# Films that contain oxygen compared by band gap and ionisation energy

Below are 11 films that contain oxygen with their band gap and ionisation energy, all computed with PBEsol+D3 using GPAW. Before the property calculations, each structure was relaxed with PBE.

| crystal | crystal structure | film | band gap (eV) | ionisation energy (eV) |
|---|---|---|---|---|
| ZnSnO3(001) | C2/m | 18.0 Å | 1.1 | 7.6 |
| SnSiO4(010) | Cmmm | 13.0 Å | 1.4 | 7.3 |
| GeSnO4(110) | I4_1md | 9.4 Å | 1.5 | 8.0 |
| LiO(11-20) | P6_3/mmc | 7.9 Å | 1.8 | 4.5 |
| GeO2(001) | Pa-3 | 9.5 Å | 2.0 | 7.6 |
| SiGeO4(001) | P2_1/c | 9.4 Å | 2.5 | 7.0 |
| Li2O(110) | antifluorite | 13.1 Å | 3.5 | 4.9 |
| LiAlO2(11-20) | R-3m | 12.7 Å | 3.6 | 5.9 |
| Al2O3(0001) | R-3c | 6.6 Å | 4.9 | 6.9 |
| LiBO2(110) | I-42d | 6.0 Å | 5.6 | 6.3 |
| SiO2(110) | C222_1 | 4.4 Å | 5.8 | 8.1 |

No consistent trend links ionisation energy and band gap in these data. SiGeO4(001) and Al2O3(0001) have nearly the same ionisation energy (7.0 eV and 6.9 eV) but clearly different band gaps (2.5 eV and 4.9 eV).